The table lists the lattice parameter b, volume per atom and density of 10 crystals of space group Pmn2_1 that contain boron, calculated with SevenNet-l3i5 in SevenNet.

| crystal | b (Å) | volume per atom (Å³) | density (g/cm³) |
|---|---|---|---|
| AlBN2 | 5.03 | 8.1 | 3.354 |
| CrCoB2 | 5.47 | 8.2 | 6.707 |
| ZnNiB | 5.02 | 10.9 | 6.847 |
| NiPdB | 4.45 | 11.4 | 8.547 |
| FeCoB2 | 5.25 | 7.9 | 7.172 |
| TiFeB2 | 5.63 | 9.3 | 5.578 |
| Mn2GaB | 6.51 | 11.0 | 7.208 |
| MnCoB2 | 5.39 | 8.0 | 6.988 |
| CoPtB2 | 6.76 | 9.6 | 11.870 |
| CoNiB2 | 5.31 | 7.9 | 7.278 |

The largest lattice parameter b belongs to CoPtB2 and the smallest lattice parameter b to NiPdB. There is no clear relation between lattice parameter b and density in this table. Splitting the table into the 3 crystals that contain nickel and the rest gives mean lattice parameters b of 4.93 Å and 5.72 Å.